# Computed mean nearest-neighbour distances in crystals of space group P3m1

The mean nearest-neighbour distances shown below were computed for 8 crystals of space group P3m1 using GFN1-xTB in tblite. The mean atomic mass simply reflects the formula of each crystal and is not a calculated result.

| crystal | mean atomic mass (u) | mean nearest-neighbour distance (Å) |
|---|---|---|
| Al2InP3 | 44 | 2.424 |
| AlGaInP3 | 51 | 2.447 |
| Ga5BAs6 | 67 | 2.382 |
| AlGa2InAs4 | 73 | 2.468 |
| SiGe2Sn | 73 | 2.504 |
| Si4Ge7Sn5 | 76 | 2.510 |
| SiGe5Sn2 | 79 | 2.526 |
| Ge5Sn3 | 90 | 2.530 |

On the whole, the mean nearest-neighbour distance is larger where the mean atomic mass is higher, although the trend is not strict. Not every pair follows this pattern. Although Ga5BAs6 has a higher mean atomic mass than Al2InP3, 67 u versus 44 u, its mean nearest-neighbour distance of 2.382 Å is smaller than that of Al2InP3, which is 2.424 Å. In terms of mean nearest-neighbour distance, the table spans from Ga5BAs6, at 2.382 Å, up to Ge5Sn3, at 2.530 Å.